Below are Young's modulus, volume per atom and elastic constant C33 for 9 crystals of space group R-3m. They come from calculations with PBE, carried out in VASP.

```
crystal   Young's modulus (GPa)  volume per atom (Å³)  C33 (GPa)
ZrSi5N8                     422                 9.419     440.49
MgZn4O5                     178                10.081     284.52
AlAuO2                      190                11.296     447.61
LiSbF4                       39                13.509      50.83
Y3In2N5                     210                14.022     291.19
CaGe2                        79                24.030      76.87
CsRbH2                       18                30.425      19.62
Bi                           29                36.833      29.64
Cs2Rb2PI                      9                56.336       8.72
```

Of all entries, Cs2Rb2PI shows the largest volume per atom (56.336 Å³) and ZrSi5N8 the smallest (9.419 Å³). Broadly, a larger volume per atom comes with a lower elastic constant C33 in this table, although the pattern is not strict. Compare AlAuO2 and ZrSi5N8: volume per atom 11.296 Å³ and 9.419 Å³, elastic constant C33 447.61 GPa and 440.49 GPa. Here the crystal with the larger volume per atom has the higher elastic constant C33, against the trend.